Elemental crystals: density and volume per atom

The table lists density and volume per atom for 10 elemental crystals. All values were calculated with PBE+D2 in Quantum ESPRESSO.

| crystal | density (g/cm³) | volume per atom (Å³) |
|---|---|---|
| Te (P3_221) | 6.555 | 32.32 |
| Sn (hcp) | 6.802 | 28.98 |
| Sn (bcc) | 7.156 | 27.55 |
| Ge (diamond) | 5.388 | 22.38 |
| Se (Pbam) | 5.878 | 22.31 |
| Si (Cmcm) | 2.177 | 21.42 |
| Ag (P6_3/mmc) | 10.186 | 17.58 |
| Ag (fcc) | 10.320 | 17.36 |
| Ni (fcc) | 9.415 | 10.35 |
| C (diamond) | 3.527 | 5.65 |

The density ranges from 2.177 g/cm³ for Si to 10.320 g/cm³ for Ag (fcc). For these crystals, the volume per atom and the density appear unrelated. Density is the mean atomic mass divided by the volume per atom. With mass in u and volume in Å³, multiply by 1.6605 to get g/cm³.